Calculated mean nearest-neighbour distance and surface energy of films with (111) faces

Table contents: mean nearest-neighbour distance and surface energy of 7 films with (111) faces, from MACE-MPA-0 calculations performed with MACE.

| crystal | crystal structure | film | mean nearest-neighbour distance (Å) | surface energy (J/m²) |
|---|---|---|---|---|
| Li2O(111) | antifluorite | 16.0 Å | 2.0010 | 0.43 |
| Au(111) | fcc | 7.1 Å | 2.9462 | 0.70 |
| Al(111) | fcc | 7.0 Å | 2.8558 | 0.77 |
| CoSi2(111) | fluorite | 9.3 Å | 2.2982 | 1.50 |
| FeNi3(111) | Cu3Au type | 4.1 Å | 2.4405 | 1.85 |
| NbRu3(111) | Cu3Au type | 4.5 Å | 2.6316 | 2.05 |
| Ta(111) | bcc | 9.6 Å | 2.7486 | 2.65 |

The mean nearest-neighbour distance of Au(111), 2.9462 Å, is the maximum of the set. The minimum, 2.0010 Å, belongs to Li2O(111). Surface energy varies independently of mean nearest-neighbour distance across the listed crystals, as far as the table shows.